Here we look at 13 crystals of four elements. Their volume per atom and density, given in the table, come from calculations with PET-OMat-S carried out in UPET 0.3.1.

```
crystal      structure  volume per atom (Å³)  density (g/cm³)
GaGeBiTe4        I-4m2                 32.00            6.387
KSbP2O8            R-3                 14.90            3.259
InCuAu2Sn4        P2/m                 24.31            8.942
Ga3In3As2N4         Cm                 17.51            6.003
Ge2SnTe2S           Cm                 27.74            5.500
Al8C4S3O           R3m                 15.12            2.581
Ca3Ag3AsP2       P-62c                 20.75            5.163
Al3Ga2InN6        P3m1                 11.85            4.895
Sr2ScTaO6         Pmm2                 13.68            6.036
ZrTi2CrN4         P2/m                 10.09            6.068
ScTi2AgO6        I-42m                 11.06            5.172
AlInAsP3          P3m1                 23.29            3.679
CoNi2PtMo4      P4/mmm                 13.66           11.473
```

The volume per atom is largest for GaGeBiTe4, at 32.00 Å³, and smallest for ZrTi2CrN4, at 10.09 Å³. No clear connection between the density and the volume per atom can be read from these values.

The density of a crystal follows from two numbers, the mean atomic mass and the volume per atom, as their ratio. Taking the mass in u and the volume in Å³, we convert the ratio to g/cm³ by multiplying by 1.6605. Compare Ca3Ag3AsP2 and ScTi2AgO6. Their density is almost equal (5.163 g/cm³ and 5.172 g/cm³), while the volume per atom is 20.75 Å³ for the first and 11.06 Å³ for the second. For the 3 crystals that contain nitrogen, the volume per atom averages 13.15 Å³, whereas the remaining crystals have a mean of 19.65 Å³. It should be kept in mind that such calculations cannot tell us whether every one of these crystals can be made. Some are known only on paper.